Minimum optical phonon frequency and density of crystals that contain silver

Calculated values of minimum optical phonon frequency and density for 6 crystals that contain silver are collected in the table. The calculations used PET-OMat-S+D3(BJ) in UPET.

```
crystal            min. optical phonon at Γ (cm⁻¹)  density (g/cm³)
LuAgTeSe (R3m)                                  54            8.202
ScAgBr4 (P2/m)                                  39            4.666
AgAuI2 (P3m1)                                  -43            7.626
K2TlAgF6 (Fm-3m)                              -100            4.522
AgBiO2 (R-3m)                                   46            7.864
CsMgAgSe2 (P-4m2)                              -61            4.591
```

In most cases, the density is higher where the minimum optical phonon frequency is higher. ScAgBr4 runs against this: its minimum optical phonon frequency is higher than that of AgAuI2 (39 cm⁻¹ against -43 cm⁻¹), yet its density, 4.666 g/cm³, is lower than the 7.626 g/cm³ of AgAuI2. Negative values in the table of phonon frequencies are to be read as imaginary frequencies, and they show that the structure is not stable in this form.